# Effective hole mass, mean nearest-neighbour distance and minimum direct gap of crystals that contain tin

Listed here are 7 crystals that contain tin and their effective hole mass, mean nearest-neighbour distance and minimum direct gap, each value calculated by VASP 6.6.1 with revTPSS.

```
crystal            hole mass (mₑ)  mean nearest-neighbour distance (Å)  minimum direct gap (eV)
Sn3As4 (P-43m)              0.366                                2.655                      0.8
ZnCdSnO3 (Pmm2)             0.933                                2.030                      0.8
SrCaSn2O6 (Fm-3m)           0.983                                2.199                      1.6
ZrTiSn2O6 (P4mm)            0.456                                2.043                      1.7
ZrGe2SnO6 (R3m)             2.016                                2.005                      2.8
ZrSnPb2O6 (R3m)             0.848                                2.137                      2.9
Mg4SiSnO8 (P3m1)            3.188                                1.873                      3.0
```

Mg4SiSnO8 has the largest effective hole mass at 3.188 mₑ. Sn3As4 has the smallest effective hole mass at 0.366 mₑ. A larger mean nearest-neighbour distance generally goes with a smaller effective hole mass here, though not in every case. Compare SrCaSn2O6 and ZrTiSn2O6. SrCaSn2O6 has a larger mean nearest-neighbour distance (2.199 Å vs 2.043 Å), but its effective hole mass is larger: 0.983 mₑ vs 0.456 mₑ.